Using VASP at the PBE level, we obtain the formation energy and mean nearest-neighbour distance of 6 crystals that contain aluminium, listed in the table. The mean atomic mass does not come from the calculations. It follows from the formula.

| crystal | structure | mean atomic mass (u) | formation energy (eV/atom) | mean nearest-neighbour distance (Å) |
|---|---|---|---|---|
| Al2In2BN5 | R3m | 36.44 | −0.37 | 1.844 |
| Al2CO | P-6m2 | 20.49 | −1.22 | 2.005 |
| La2TaAlO7 | Cmmm | 54.34 | −2.78 | 2.127 |
| YSc6AlN8 | Fm-3m | 31.11 | −1.73 | 2.225 |
| AlInAsP | P3m1 | 61.92 | −0.35 | 2.458 |
| AlIn3Sb4 | Cm | 107.31 | −0.13 | 2.784 |

The mean nearest-neighbour distance and the mean atomic mass tend to move together: where the mean nearest-neighbour distance is larger, the mean atomic mass is usually higher too. Al2CO departs from this tendency. Its mean nearest-neighbour distance is larger than that of Al2In2BN5 (2.005 Å against 1.844 Å), but its mean atomic mass is lower (20.49 u against 36.44 u). The mean nearest-neighbour distance spans from 1.844 Å for Al2In2BN5 to 2.784 Å for AlIn3Sb4.